Crystals that contain nitrogen: calculated band gaps

For 9 crystals that contain nitrogen we collect here the band gaps, obtained from calculations with r2SCAN in the unnamed plane-wave code. Only the mean atomic mass is not a calculated quantity here. It is determined by the chemical formula.

```
crystal,structure,mean atomic mass (u),band gap (eV)
Sr3SbN,Pm-3m,79.73,0.6
Zr3N2,R-3m,60.34,0.0
InGaN2,P3m1,53.14,0.7
LaTiO2N,Imma,46.56,1.3
CdSiN2,P-4m2,42.13,1.5
GaN,P4/mmm,41.87,0.0
AlN,P6_3mc,20.49,4.7
NH4Br,P-43m,16.32,4.8
H7NF4,R3c,8.09,8.3
```

Crystals with a higher mean atomic mass mostly show a smaller band gap, even if a few do not follow this pattern. The tendency breaks down for InGaN2 and GaN: InGaN2 has the higher mean atomic mass of the two (53.14 u against 41.87 u), yet its band gap (0.7 eV) is larger than that of GaN (0.0 eV).